### Table of density, volume per atom and formation energy for crystals that contain copper

This table holds calculated density, volume per atom and formation energy for 12 crystals that contain copper. I ran the calculations in Quantum ESPRESSO 7.5 at the PBE level.

```
crystal            density (g/cm³)  volume per atom (Å³)  formation energy (eV/atom)
Cs3CuF5 (P4/mbm)               4.3                 23.77                       -2.34
AlGaCu2O4 (P2/m)               5.5                 10.83                       -1.66
ZrTlCuS3 (Cmcm)                5.7                 22.01                       -1.02
CuPdSn (I4/mmm)                9.3                 17.18                       -0.26
AlCu (WC type)                 5.5                 13.70                       -0.13
GaNiCuAg (F-43m)               9.0                 13.76                       -0.02
NiCu7 (Cmmm)                   8.9                 11.71                        0.01
Fe3Cu3Sn2 (P-6m2)              8.6                 14.30                        0.09
Cu2AgRh (P3m1)                10.0                 14.09                        0.13
NiCu2Ag (P4/mmm)               9.3                 13.05                        0.14
Cu2AgPb (F-43m)               10.4                 17.69                        0.28
CuIr2 (I4/mcm)                17.8                 13.94                        0.41
```

I find that a higher formation energy usually goes with a higher density here. I note Fe3Cu3Sn2 and CuPdSn as one departure from the rule. The formation energy of Fe3Cu3Sn2 (0.09 eV/atom) is higher than that of CuPdSn (-0.26 eV/atom), and still its density, 8.6 g/cm³, is lower than 9.3 g/cm³. Of the crystals listed, CuIr2 has the highest density (17.8 g/cm³) and Cs3CuF5 the lowest density (4.3 g/cm³).